## Values of Poisson's ratio and Debye temperature for crystals that contain selenium

The table lists Poisson's ratio and Debye temperature for 11 crystals that contain selenium. All values were calculated with PBEsol in the unnamed plane-wave code.

| crystal | Poisson's ratio | elastic Debye temperature (K) |
|---|---|---|
| Ge2SeS (R-3m) | 0.204 | 375.1 |
| K3NaSe2O8 (P-3m1) | 0.257 | 310.0 |
| Zn2SeS (P-4m2) | 0.308 | 309.1 |
| Mg2SiGeSe6 (R3) | 0.317 | 282.5 |
| PtSn3SeS7 (R3m) | 0.230 | 268.5 |
| BeCd2Se3 (Cc) | 0.325 | 239.2 |
| BaLi2GeSe4 (I-42m) | 0.281 | 231.2 |
| Lu2Se3 (Immm) | 0.235 | 223.0 |
| InAgSe2 (P-4m2) | 0.380 | 174.9 |
| MgCdHg3Se5 (Imm2) | 0.370 | 161.7 |
| ScCuSe2 (I-42d) | 0.437 | 160.3 |

The Debye temperature is highest for Ge2SeS (375.1 K) and lowest for ScCuSe2 (160.3 K). In general, the higher the Poisson's ratio, the lower the Debye temperature.

Compare Mg2SiGeSe6 and Lu2Se3. The Poisson's ratio is higher for Mg2SiGeSe6 (0.317) than for Lu2Se3 (0.235). The Debye temperature is higher for Mg2SiGeSe6 (282.5 K) than for Lu2Se3 (223.0 K). K3NaSe2O8 and PtSn3SeS7 break the tendency too. K3NaSe2O8 has the higher Poisson's ratio, 0.257 against 0.230. Yet its Debye temperature is higher: 310.0 K against 268.5 K. The table can be split by whether the crystals contain sulfur. The 3 that do have a mean Debye temperature of 317.6 K. The others have a mean of 222.8 K.